We calculated the effective hole mass, band gap and effective electron mass of 10 crystals of three elements with TASK, using VASP. The results are shown in the table below. The crystal structures used here were relaxed beforehand with a different method, r2SCAN. The column with the mean atomic mass is different from the others, because it depends only on the formula and not on any calculation.

```
crystal     structure  hole mass (mₑ)  mean atomic mass (u)  band gap (eV)  electron mass (mₑ)
CaTiN2           P3m1             0.7                 28.99            2.2                 2.1
Mn3WO6            R-3             2.4                 44.46            1.6                 1.2
SrNiO3       P6_3/mmc             3.6                 38.86            1.6                 1.6
B4AsP3            R3m             0.2                 26.39            1.3                 0.3
MgWN2        P6_3/mmc             0.4                 59.04            1.3                 0.5
Si2BP           I-42d             0.3                 24.49            0.7                 0.3
HfRuTe   half-Heusler             0.3                135.72            0.7                 0.2
ZnWN2        P6_3/mmc             0.6                 69.31            0.7                 0.5
Mn3MoO6           R-3             1.6                 35.68            0.5                 1.0
BSi2As          I-42d             0.2                 35.48            0.5                 0.3
```

In this table, a larger effective hole mass mostly comes with a larger effective electron mass. We should read this as a tendency, since not every pair of crystals follows it. Mn3WO6 does not follow this pattern. Its effective hole mass of 2.4 mₑ is larger than the 0.7 mₑ of CaTiN2, yet its effective electron mass, 1.2 mₑ, is smaller than that of CaTiN2 (2.1 mₑ). We can split the table into two groups. The 3 crystals that contain oxygen have an average effective hole mass of 2.5 mₑ, and the other crystals average 0.4 mₑ.